**Density, lattice parameter b and lattice parameter c computed for crystals of space group P2 that contain bismuth**

The table below lists the density, lattice parameter b and lattice parameter c of 9 crystals of space group P2 that contain bismuth, calculated with PBEsol in VASP. Whether each of these crystals can actually be prepared lies outside the scope of such calculations, and several of them are known only as hypothetical structures.

| crystal | density (g/cm³) | b (Å) | c (Å) |
|---|---|---|---|
| AgAuSn6Bi2 | 9.2 | 6.6030 | 6.7146 |
| AuPdSn6Bi2 | 9.4 | 6.5580 | 6.6851 |
| NiAuSn6Bi2 | 9.4 | 6.4937 | 6.6169 |
| Ag6BiSbO8 | 8.2 | 7.1611 | 5.7456 |
| AuBiTe2O8 | 7.2 | 6.6292 | 5.3873 |
| TaNbBi2O8 | 8.6 | 5.6047 | 5.3731 |
| Li6BiSbO8 | 5.3 | 6.1888 | 5.2049 |
| Li6BiAsO8 | 5.0 | 6.0759 | 5.1070 |
| TaAl2BiO8 | 7.6 | 5.4972 | 4.9445 |

The data suggest that the lattice parameter c is generally larger in crystals whose density is higher. An exception is TaAl2BiO8: its density (7.6 g/cm³) is higher than that of Li6BiSbO8 (5.3 g/cm³), yet its lattice parameter c (4.9445 Å) is smaller than that of Li6BiSbO8 (5.2049 Å).